Listed here are 11 crystals of space group P6_3mc with their longitudinal speed of sound, density, Young's modulus and mean nearest-neighbour distance, calculated at the PET-OMat-S level using UPET.

```
crystal   longitudinal speed of sound (km/s)  density (g/cm³)  Young's modulus (GPa)  mean nearest-neighbour distance (Å)
TaCrAlC                                  5.9             8.66                    262                                 2.21
NbCrAlC                                  7.1             5.83                    257                                 2.22
Ga2InP3                                  5.3             4.23                     99                                 2.42
SiSn                                     4.8             4.36                     86                                 2.63
LiYGe                                    5.3             4.64                    124                                 2.72
ScAlAu                                   4.4             8.02                    117                                 2.72
Ga2InSb3                                 3.6             5.32                     57                                 2.73
AlGa2Bi3                                 3.1             6.49                     49                                 2.80
CaCuBi                                   3.5             7.10                     71                                 2.87
LiCdSb                                   2.9             5.29                     37                                 2.89
Cs6ZnSe4                                 2.4             4.19                     19                                 3.15
```

Among these crystals, the Young's modulus reaches its maximum of 262 GPa for TaCrAlC and its minimum of 19 GPa for Cs6ZnSe4. Crystals with a higher Young's modulus mostly have a higher longitudinal speed of sound as well. Compared with NbCrAlC, TaCrAlC has a higher Young's modulus, 262 GPa against 257 GPa. Its longitudinal speed of sound, however, is lower: 5.9 km/s for TaCrAlC and 7.1 km/s for NbCrAlC. Averaged over the 4 crystals that contain aluminium, the Young's modulus is 171 GPa. For the rest of the table, the mean is 70 GPa.